# Crystals of space group P3m1 and their calculated maximum atomic spin moment and mean nearest-neighbour distance

The following table gives maximum atomic spin moment and mean nearest-neighbour distance for 19 crystals of space group P3m1. The values were obtained from PBEsol calculations performed with the unnamed plane-wave code. Whether all of these crystals can be made is not addressed by calculations of this type, and some of them are purely hypothetical.

| crystal | max. spin moment of an atom (μB) | mean nearest-neighbour distance (Å) |
|---|---|---|
| TiNbCo8W2 | 0.1 | 2.44 |
| Zr4TaV3C4N4 | 0.2 | 2.17 |
| Zr3VMo2N6 | 0.2 | 2.18 |
| Zn5CuO6 | 0.2 | 1.96 |
| Co3Ni4Sn4 | 0.4 | 2.48 |
| Co3Pt4Sn4 | 0.5 | 2.58 |
| Co3Pd4Sn4 | 0.7 | 2.58 |
| Sr3ZrTiRuO9 | 1.0 | 2.12 |
| FeCo3Si2 | 1.3 | 2.33 |
| Mg4Zn3NiO8 | 1.5 | 1.96 |
| Mn5Co9 | 1.5 | 2.40 |
| HfCrCN | 1.5 | 2.14 |
| Co9Cu5 | 1.6 | 2.43 |
| Zr3CrMo2N6 | 1.7 | 2.18 |
| MnCo5Ni4 | 1.7 | 2.42 |
| Fe3Co10Ni | 2.1 | 2.44 |
| Fe3Co10Pt | 2.4 | 2.45 |
| LaFe3O6 | 3.8 | 1.99 |
| Mg3MnZn2O6 | 3.8 | 1.98 |

Within this set, the mean nearest-neighbour distance shows no consistent dependence on the maximum atomic spin moment. In the series Co3Ni4Sn4 0.4 μB, Co3Pd4Sn4 0.7 μB, Co3Pt4Sn4 0.5 μB, where one element moves down its group, the maximum atomic spin moment does not change in one direction throughout.